**The density, maximum zone-centre phonon frequency without LO shift and minimum optical phonon frequency of crystals of space group Cm**

Using MACE-MPA-0+D3(BJ) calculations run in MACE, the density, maximum zone-centre phonon frequency without LO shift and minimum optical phonon frequency were determined for 12 crystals of space group Cm. The results are shown below. Of the quantities in the table, the mean atomic mass is the one that follows from the formula rather than from a calculation.

<table>
<tr><th>crystal</th><th>density (g/cm³)</th><th>max. phonon at Γ, no LO shift (cm⁻¹)</th><th>mean atomic mass (u)</th><th>min. optical phonon at Γ (cm⁻¹)</th></tr>
<tr><td>AlGaO3</td><td>4.8</td><td>768.2</td><td>28.9</td><td>121.7</td></tr>
<tr><td>Al3Ga3P5N</td><td>3.4</td><td>554.3</td><td>38.2</td><td>81.1</td></tr>
<tr><td>Al3BiO6</td><td>5.6</td><td>788.0</td><td>38.6</td><td>-73.7</td></tr>
<tr><td>LaY2ScO6</td><td>5.5</td><td>586.5</td><td>45.8</td><td>-34.8</td></tr>
<tr><td>GaInO3</td><td>6.3</td><td>714.1</td><td>46.5</td><td>30.8</td></tr>
<tr><td>LaScTa2O8</td><td>6.9</td><td>883.4</td><td>56.1</td><td>66.0</td></tr>
<tr><td>As4TeSe4O</td><td>5.4</td><td>561.2</td><td>75.9</td><td>-135.4</td></tr>
<tr><td>In7As2P3N2</td><td>5.5</td><td>480.3</td><td>76.8</td><td>45.2</td></tr>
<tr><td>In6SbAsP4</td><td>5.1</td><td>326.8</td><td>84.1</td><td>46.1</td></tr>
<tr><td>GaIn3Se4</td><td>5.2</td><td>251.3</td><td>91.3</td><td>45.4</td></tr>
<tr><td>In3BiTe5Se</td><td>7.0</td><td>143.8</td><td>127.0</td><td>19.9</td></tr>
<tr><td>ZnHgSnTe3</td><td>6.2</td><td>175.9</td><td>127.9</td><td>21.5</td></tr>
</table>

The mean atomic mass and the maximum zone-centre phonon frequency without LO shift broadly move in opposite directions. Where the mean atomic mass is higher, the maximum zone-centre phonon frequency without LO shift is usually lower. A counterexample is provided by LaScTa2O8, whose mean atomic mass of 56.1 u is higher than the 38.2 u of Al3Ga3P5N, while its maximum zone-centre phonon frequency without LO shift of 883.4 cm⁻¹ is higher than that of Al3Ga3P5N, which is 554.3 cm⁻¹. At 883.4 cm⁻¹, the maximum zone-centre phonon frequency without LO shift of LaScTa2O8 is highest among these crystals, and at 143.8 cm⁻¹, that of In3BiTe5Se is lowest.

An imaginary phonon frequency is shown in the table as a negative value. Any such value means that this form of the structure is not stable.